### Calculated Fermi velocity and density of states near the Fermi level for crystals of the Cu3Au type

For 14 crystals of the Cu3Au type, the table reports the Fermi velocity and density of states near the Fermi level. These are calculated values: FLEUR was used with LDA (VWN) throughout. Structural relaxation was done beforehand with r2SCAN, and the values here were calculated on those structures. Please keep in mind that the mean atomic mass follows from the formula alone and did not come out of the calculations.

```json
[
  {"crystal": "LiAl3", "mean Fermi velocity (×10⁵ m/s)": 11.57, "DOS within 0.2 eV of the Fermi level (states/eV per atom)": 0.33, "mean atomic mass (u)": 22},
  {"crystal": "InAg3", "mean Fermi velocity (×10⁵ m/s)": 12.37, "DOS within 0.2 eV of the Fermi level (states/eV per atom)": 0.30, "mean atomic mass (u)": 110},
  {"crystal": "Pt3Ru", "mean Fermi velocity (×10⁵ m/s)": 3.33, "DOS within 0.2 eV of the Fermi level (states/eV per atom)": 1.53, "mean atomic mass (u)": 172},
  {"crystal": "YAl3", "mean Fermi velocity (×10⁵ m/s)": 7.58, "DOS within 0.2 eV of the Fermi level (states/eV per atom)": 0.32, "mean atomic mass (u)": 42},
  {"crystal": "V3Ag", "mean Fermi velocity (×10⁵ m/s)": 2.38, "DOS within 0.2 eV of the Fermi level (states/eV per atom)": 1.69, "mean atomic mass (u)": 65},
  {"crystal": "Ti3Rh", "mean Fermi velocity (×10⁵ m/s)": 2.51, "DOS within 0.2 eV of the Fermi level (states/eV per atom)": 1.87, "mean atomic mass (u)": 62},
  {"crystal": "Pt3Sn", "mean Fermi velocity (×10⁵ m/s)": 3.08, "DOS within 0.2 eV of the Fermi level (states/eV per atom)": 0.30, "mean atomic mass (u)": 176},
  {"crystal": "TaPt3", "mean Fermi velocity (×10⁵ m/s)": 2.52, "DOS within 0.2 eV of the Fermi level (states/eV per atom)": 1.30, "mean atomic mass (u)": 192},
  {"crystal": "Cu3Pd", "mean Fermi velocity (×10⁵ m/s)": 6.23, "DOS within 0.2 eV of the Fermi level (states/eV per atom)": 0.38, "mean atomic mass (u)": 74},
  {"crystal": "TaIr3", "mean Fermi velocity (×10⁵ m/s)": 5.97, "DOS within 0.2 eV of the Fermi level (states/eV per atom)": 0.38, "mean atomic mass (u)": 189},
  {"crystal": "Mg3Sn", "mean Fermi velocity (×10⁵ m/s)": 9.56, "DOS within 0.2 eV of the Fermi level (states/eV per atom)": 0.40, "mean atomic mass (u)": 48},
  {"crystal": "Al3Rh", "mean Fermi velocity (×10⁵ m/s)": 6.49, "DOS within 0.2 eV of the Fermi level (states/eV per atom)": 0.31, "mean atomic mass (u)": 46},
  {"crystal": "TaRu3", "mean Fermi velocity (×10⁵ m/s)": 4.80, "DOS within 0.2 eV of the Fermi level (states/eV per atom)": 1.13, "mean atomic mass (u)": 121},
  {"crystal": "TaRh3", "mean Fermi velocity (×10⁵ m/s)": 5.28, "DOS within 0.2 eV of the Fermi level (states/eV per atom)": 0.54, "mean atomic mass (u)": 122}
]
```

Among the crystals, 3 contain aluminium. Their mean density of states near the Fermi level is 0.32 states/eV per atom, compared with 0.89 states/eV per atom for the others. Crystals with a higher density of states near the Fermi level mostly have a lower Fermi velocity, though not in every case. Mg3Sn and Pt3Sn go against this tendency. The density of states near the Fermi level of Mg3Sn (0.40 states/eV per atom) is higher than that of Pt3Sn (0.30 states/eV per atom), yet its Fermi velocity (9.56 ×10⁵ m/s) is higher than the Fermi velocity of Pt3Sn (3.08 ×10⁵ m/s).